The following table gives gap between filled and empty levels and defect formation energy for 10 point defects in crystals that contain tin. The values were obtained from PBEsol calculations performed with VASP 6.6.1.

```
crystal     crystal structure                                             defect  gap between filled and empty levels (eV)  defect formation energy (eV)
Si2Ge3SnN8                 Pm  Sn-on-Ge antisite (site 1 of 3), cell of 42 atoms                                     2.176                           0.9
ZrHf2Sn3N8                 P1  Zr-on-Sn antisite (site 2 of 3), cell of 28 atoms                                     1.500                          −3.9
Mg2GeSnO6                  R3  Ge-on-Mg antisite (site 1 of 2), cell of 40 atoms                                     1.375                           4.8
SnPb4Te3S2               R-3m  S-on-Pb antisite (next to 6 Te), cell of 30 atoms                                     0.273                           2.0
GeSn4Te4Se                R3m  Ge-on-Sn antisite (site 4 of 4), cell of 30 atoms                                     0.211                           0.5
Si11Sn                     Cm       Si vacancy (site 10 of 11), cell of 23 atoms                                     0.000                           2.2
Hf2SiSnO8                Imm2         Hf vacancy (site 2 of 2), cell of 23 atoms                                     0.000                          16.6
Ba2TiSnO6                Amm2                       Sn vacancy, cell of 39 atoms                                     0.000                          10.5
HfSn3O8                  Cmmm         Sn vacancy (site 1 of 2), cell of 23 atoms                                     0.000                          12.2
Si3Ge2SnN8                 C2          N vacancy (site 3 of 4), cell of 27 atoms                                     0.000                           2.0
```

- In general, the defect formation energy is lower where the gap between filled and empty levels is larger, although the trend is not strict.
- The Ge-on-Mg antisite in Mg2GeSnO6 and the N vacancy in Si3Ge2SnN8 run against this tendency. The gap between filled and empty levels of the Ge-on-Mg antisite in Mg2GeSnO6 is larger (1.375 eV against 0.000 eV), yet its defect formation energy is higher (4.8 eV against 2.0 eV).
- For the 3 crystals that contain nitrogen, the gap between filled and empty levels averages 1.225 eV. The remaining crystals average 0.266 eV.

Each defect is taken to be neutral, and the reference for exchanged atoms is the pure elements.